Table: minimum direct gap and elastic constant C11 of crystals that contain oxygen

For 6 crystals that contain oxygen, the minimum direct gap and elastic constant C11 were calculated with revTPSS using VASP 6.6.1. The results are tabulated below. The mean atomic mass in the table was not calculated in these runs. It follows from the formula.

| crystal | minimum direct gap (eV) | C11 (GPa) | mean atomic mass (u) |
|---|---|---|---|
| CaTiO3 | 2.429 | 359 | 27 |
| HfPbO3 | 2.433 | 354 | 87 |
| SrTiO3 | 2.254 | 344 | 37 |
| PbTiO3 | 1.653 | 337 | 61 |
| PbZrO3 | 2.394 | 327 | 69 |
| BaTiO3 | 1.959 | 313 | 47 |

- At the top of the range for elastic constant C11 stood CaTiO3 with 359 GPa, and at the bottom stood BaTiO3 with 313 GPa.
- Crystals with a higher elastic constant C11 mostly had a larger minimum direct gap as well.
- One case ran the other way: CaTiO3, with the higher elastic constant C11 (359 GPa against 354 GPa for HfPbO3), had a minimum direct gap of 2.429 eV, smaller than the 2.433 eV of HfPbO3.
- Down the group, step by step, the elastic constant C11 went down without exception: CaTiO3 359 GPa, SrTiO3 344 GPa, BaTiO3 313 GPa.